# Crystals of space group C2/m that contain selenium: computed volume per atom and formation energy

We calculated volume per atom and formation energy for 17 crystals of space group C2/m that contain selenium with PET-OMat-S in UPET, and the results are collected in the table below. The mean atomic mass column is worked out from the formula and is not an output of the calculations.

| crystal | mean atomic mass (u) | volume per atom (Å³) | formation energy (eV/atom) |
|---|---|---|---|
| OsSe4 | 101 | 21.983 | -0.041 |
| Fe2SeS | 56 | 13.705 | -0.075 |
| RuSe4 | 83 | 21.467 | -0.165 |
| Ge3Se2S | 68 | 21.915 | -0.195 |
| Ge8Se5S3 | 67 | 21.765 | -0.197 |
| Ge6Se5S | 72 | 22.333 | -0.199 |
| Ge3Sn2Se5 | 85 | 24.831 | -0.289 |
| IrSe2 | 117 | 20.013 | -0.296 |
| PdTeSe | 104 | 22.905 | -0.325 |
| Sn2TeSe | 111 | 30.204 | -0.358 |
| Zn6Se5S | 68 | 19.092 | -0.414 |
| Pb5Te4Se | 163 | 34.344 | -0.439 |
| SnPb3Te2Se2 | 144 | 32.047 | -0.447 |
| SnPb4Se4S | 130 | 28.984 | -0.535 |
| Pb6SeS5 | 124 | 27.575 | -0.551 |
| Mg6Te5Se | 72 | 25.708 | -0.873 |
| Mg3Te2Se | 68 | 24.736 | -0.930 |

The largest volume per atom in the table belongs to Pb5Te4Se, at 34.344 Å³, and the smallest to Fe2SeS, at 13.705 Å³. Sorting by mean atomic mass mostly sorts by volume per atom as well: crystals with a higher mean atomic mass generally show a larger volume per atom. IrSe2 goes against this: its mean atomic mass is higher than that of Mg3Te2Se (117 u against 68 u), yet its volume per atom is smaller (20.013 Å³ against 24.736 Å³).